For 6 crystals of space group Fm-3m that contain fluorine, the table lists densities of states near the Fermi level as calculated at the PBE level in CP2K 2026.2. The mean atomic mass column comes from the formula alone, not from the calculations.

```
crystal   DOS within 0.2 eV of the Fermi level (states/eV per atom)  mean atomic mass (u)
RbKCu2F6                                                      0.358                    37
Tl3RuF6                                                       0.751                    83
K2TlRuF6                                                      0.758                    50
ZrTaF6                                                        0.807                    48
ZrNbF6                                                        1.097                    37
BaWF6                                                         1.792                    54
```

The density of states near the Fermi level ranges from 0.358 states/eV per atom for RbKCu2F6 to 1.792 states/eV per atom for BaWF6. There is no evident tendency linking mean atomic mass and density of states near the Fermi level among these entries.